**Table of maximum zone-centre phonon frequency without LO shift and minimum optical phonon frequency for crystals that contain copper**

The table holds calculated maximum zone-centre phonon frequency without LO shift and minimum optical phonon frequency. It covers 19 crystals that contain copper. The calculations used PET-OMAD-S in UPET.

| crystal | max. phonon at Γ, no LO shift (cm⁻¹) | min. optical phonon at Γ (cm⁻¹) |
|---|---|---|
| LiCuSb (P6_3mc) | 292.7 | 64.78 |
| GaCuS2 (I-42d) | 351.1 | 78.09 |
| Cu2GeSnP4 (I-4) | 349.3 | 84.94 |
| Al6Cu2Ir (P2/m) | 393.9 | 75.51 |
| Mg2ZnCu3S6 (P2/m) | 340.7 | −25.61 |
| GaCuSeS (Cc) | 331.4 | 66.36 |
| KYCu10 (P6/mmm) | 281.1 | 78.78 |
| CuIr (P-1) | 321.7 | 31.24 |
| TiAl4Cu (P4/nmm) | 351.9 | 89.79 |
| ZnCu6Ge (P-6m2) | 241.4 | 98.02 |
| NaCuTe (P4/nmm) | 167.7 | −31.18 |
| Cu3Hg3P4 (P-43m) | 267.0 | −84.73 |
| TiTaCu2 (Heusler) | 235.3 | 118.69 |
| CdCu5 (P6/mmm) | 327.3 | −58.61 |
| InCuAu2Sn (P3m1) | 167.8 | 50.60 |
| ZrCu2Bi2 (P-3m1) | 203.5 | 57.57 |
| TiCu (P3m1) | 251.4 | 87.35 |
| LuTlCu2 (Heusler) | 147.5 | 104.33 |
| MgCu2SeS2 (P3m1) | 346.3 | 46.66 |

- The maximum zone-centre phonon frequency without LO shift ranges from 147.5 cm⁻¹ for LuTlCu2 to 393.9 cm⁻¹ for Al6Cu2Ir.
- The maximum zone-centre phonon frequency without LO shift does not predict the minimum optical phonon frequency here. No clear tendency is visible.
- Same maximum zone-centre phonon frequency without LO shift, nearly: 167.7 cm⁻¹ for NaCuTe, 167.8 cm⁻¹ for InCuAu2Sn. The minimum optical phonon frequency, however, is −31.18 cm⁻¹ and 50.60 cm⁻¹.

The table marks imaginary frequencies with a negative sign. One such frequency is enough: the structure is not stable in this form.